Computed defect formation energy and maximum shift of a host atom across indium vacancies

For 14 indium vacancies we calculated the defect formation energy and maximum shift of a host atom with PBEsol in Quantum ESPRESSO 7.5, and the results are in the table below.

```
crystal      crystal structure                                       defect  defect formation energy (eV)  max. shift of a host atom (Å)
In2Ni             antifluorite                 In vacancy, cell of 23 atoms                          1.83                           0.12
ScIn3               Cu3Au type                 In vacancy, cell of 31 atoms                          0.18                           0.14
GaInN2                   P-4m2                 In vacancy, cell of 31 atoms                          6.01                           0.14
Al3Ga3In2N8                 Pm   In vacancy (site 1 of 2), cell of 31 atoms                          5.80                           0.18
RbIn6Au4                 P-6m2  In vacancy (11-fold site), cell of 32 atoms                          1.17                           0.18
In5SbP4                    I-4   In vacancy (next to 4 P), cell of 29 atoms                          4.05                           0.24
AlGaIn2O6                P-6m2                 In vacancy, cell of 29 atoms                          8.97                           0.27
ScGaIn2O6                   R3   In vacancy (site 2 of 2), cell of 39 atoms                          7.94                           0.28
InTe                    I4/mcm  In vacancy (10-fold site), cell of 31 atoms                          0.31                           0.33
In2CS                      R3m   In vacancy (4-fold site), cell of 27 atoms                          2.43                           0.37
InAs                  wurtzite                 In vacancy, cell of 35 atoms                          2.84                           0.43
AlInAs2                     Cm   In vacancy (site 2 of 3), cell of 23 atoms                          3.11                           0.45
MgIn2S4                 spinel                 In vacancy, cell of 27 atoms                          4.42                           0.90
In4AsN3                  P-43m                 In vacancy, cell of 31 atoms                          1.54                           2.17
```

The maximum shift of a host atom and the defect formation energy show no obvious trend against each other in this set. The 3 crystals that contain arsenic have a mean maximum shift of a host atom of 1.02 Å, the others one of 0.29 Å.

The defect energies refer to neutral defects, with atoms taken from or given to the pure elements.